The rows hold 12 crystals that contain carbon. Their elastic constant C11 and elastic constant C13 are calculated values, obtained with PET-OMat-S in UPET.

```
crystal     structure  C11 (GPa)  C13 (GPa)
Si4PbC5           I-4        339      111.3
Zr2VC        P6_3/mmc        204       78.3
TaCr3CN3         P3m1        451      198.1
HfTaAl3C4       P-6m2        397      103.4
Nb2PbC       P6_3/mmc        236       91.8
Ta2Nb3V2C7        R3m        514      187.7
AlMo3C2      P6_3/mmc        326      168.1
YNi2P2C        I4/mmm        220      107.7
Si12SnC3         P3m1        149       41.4
Ti2CrSiC4        P3m1        291      124.1
WGeC2            P3m1        285      112.2
HfSi3Ge2C2       P3m1        156       68.3
```

Elastic constant C11 and elastic constant C13 go together, as a rule. A higher elastic constant C11 mostly comes with a higher elastic constant C13. Compare HfTaAl3C4 with Ti2CrSiC4. The elastic constant C11 is 397 GPa for HfTaAl3C4 and 291 GPa for Ti2CrSiC4. The elastic constant C13 is 103.4 GPa and 124.1 GPa. So HfTaAl3C4 has the higher elastic constant C11 and yet the lower elastic constant C13. Averaged over the 3 crystals that contain tantalum, the elastic constant C13 is 163.1 GPa. Over all other crystals it is 100.4 GPa. The elastic constant C13 of TaCr3CN3 is the highest here, at 198.1 GPa. That of Si12SnC3 is the lowest, at 41.4 GPa.